### Table of elastic constant C44, maximum zone-centre phonon frequency without LO shift, lattice parameter a and elastic constant C12 for crystals of the CsCl type

The table lists the elastic constant C44, maximum zone-centre phonon frequency without LO shift, lattice parameter a and elastic constant C12 of 14 crystals of the CsCl type, calculated with PET-OMAD-S in UPET.

| crystal | C44 (GPa) | max. phonon at Γ, no LO shift (cm⁻¹) | a (Å) | C12 (GPa) |
|---|---|---|---|---|
| BeAu | 63.49 | 277 | 2.93 | 132.61 |
| CuPd | 105.34 | 220 | 2.96 | 159.44 |
| LiAg | 35.48 | 338 | 3.11 | 46.01 |
| MgPd | 62.77 | 246 | 3.14 | 100.31 |
| TaMo | 42.16 | 226 | 3.19 | 164.87 |
| InPd | 57.46 | 146 | 3.25 | 114.83 |
| MgAu | 54.80 | 205 | 3.25 | 76.36 |
| ScPd | 47.34 | 168 | 3.27 | 96.53 |
| ScZn | 63.71 | 202 | 3.30 | 60.57 |
| MgSc | 49.28 | 258 | 3.56 | 42.52 |
| LaZn | 29.65 | 120 | 3.68 | 53.06 |
| LiLa | 17.90 | 293 | 3.82 | 22.69 |
| LaHg | 22.39 | 80 | 3.84 | 57.10 |
| LaCd | 24.28 | 99 | 3.87 | 49.44 |

LaCd shows the largest lattice parameter a in the table (3.87 Å), while BeAu shows the smallest lattice parameter a (2.93 Å). Where the elastic constant C44 is higher, the lattice parameter a is usually smaller.

ScZn has a higher elastic constant C44 than LiAg (63.71 GPa against 35.48 GPa), yet its lattice parameter a is larger, at 3.30 Å against 3.11 Å. Moving down the group in the series LaZn 3.68 Å, LaCd 3.87 Å, LaHg 3.84 Å alters the lattice parameter a without a consistent rise or fall. The mean lattice parameter a is 3.80 Å for the 4 crystals that contain lanthanum and 3.20 Å for all other crystals in the table.